Calculated density of states near the Fermi level and Fermi velocity are tabulated for 13 crystals of two elements. Calculations were done with PBEsol in FLEUR MaX-R8.1. Structures were relaxed beforehand with PBE, not with the method used here. No calculation was needed for the mean atomic mass, which follows directly from the formula.

| crystal | structure | DOS within 0.2 eV of the Fermi level (states/eV per atom) | mean atomic mass (u) | mean Fermi velocity (×10⁵ m/s) |
|---|---|---|---|---|
| TaW2 | Fmmm | 0.461 | 182.9 | 7.59 |
| WMo | Cmme | 0.554 | 139.9 | 7.21 |
| PtGe | zinc blende | 0.439 | 133.9 | 9.14 |
| CuPt | I4_1/amd | 0.830 | 129.3 | 2.79 |
| CuPt | R-3m | 0.445 | 129.3 | 7.19 |
| LiHf | WC type | 1.072 | 92.7 | 3.65 |
| CoRh | R-3m | 1.501 | 80.9 | 3.48 |
| TaSi2 | I4/mmm | 0.281 | 79.0 | 7.58 |
| MgAg | CsCl type | 0.288 | 66.1 | 12.60 |
| ZrS | rock salt | 0.713 | 61.6 | 7.72 |
| AlCo3 | Cu3Au type | 1.603 | 50.9 | 1.53 |
| LiCu3 | I4/mmm | 0.313 | 49.4 | 8.73 |
| Mg2Zn | I4/mmm | 0.327 | 38.0 | 11.65 |

Where the Fermi velocity is higher, the density of states near the Fermi level is usually lower. Compare PtGe (Fermi velocity 9.14 ×10⁵ m/s, density of states near the Fermi level 0.439 states/eV per atom) with TaSi2 (Fermi velocity 7.58 ×10⁵ m/s, density of states near the Fermi level 0.281 states/eV per atom). PtGe has the higher Fermi velocity, yet the higher density of states near the Fermi level. MgAg has the highest Fermi velocity in the table, at 12.60 ×10⁵ m/s. AlCo3 has the lowest, at 1.53 ×10⁵ m/s.